## Data on crystals of space group Cm: mean nearest-neighbour distance and density

For 11 crystals of space group Cm, the mean nearest-neighbour distance and density were calculated with PET-MAD-S 1.6 using UPET, and the results are given below. Unlike the other columns, the mean atomic mass follows directly from each formula.

\begin{tabular}{lrrr}
\hline
crystal & mean nearest-neighbour distance (Å) & density (g/cm³) & mean atomic mass (u) \\
\hline
Al3B3PN5 & 1.63 & 2.825 & 17.9 \\
Cd2PbTe2Se & 2.78 & 6.316 & 127.7 \\
AlInBAs3 & 2.25 & 4.979 & 62.9 \\
AlB5N6 & 1.58 & 3.454 & 13.8 \\
HfTi & 2.98 & 9.359 & 113.2 \\
GaIn5As3P3 & 2.52 & 5.095 & 80.1 \\
Al2In4SbAs5 & 2.56 & 5.088 & 84.1 \\
ZnCdHg3Te4Se & 2.70 & 6.952 & 136.9 \\
Ga2B2PN3 & 1.71 & 4.771 & 29.3 \\
AlGa3In2Sb6 & 2.69 & 5.339 & 99.7 \\
W3Mo5N8 & 2.16 & 11.741 & 71.5 \\
\hline
\end{tabular}

Where the mean atomic mass is higher, the density is mostly higher too. Cd2PbTe2Se departs from this pattern relative to W3Mo5N8. Its mean atomic mass is higher, 127.7 u against 71.5 u, while its density is lower, 6.316 g/cm³ against 11.741 g/cm³. Although its atoms are heavier, Cd2PbTe2Se is less dense than W3Mo5N8. The reason is the volume per atom: 33.572 Å³ for Cd2PbTe2Se against 10.107 Å³ for W3Mo5N8. Density is mean atomic mass over volume per atom, and here the volume outweighs the mass.

These results do not establish that every listed crystal can be synthesized. Some are known only from calculations.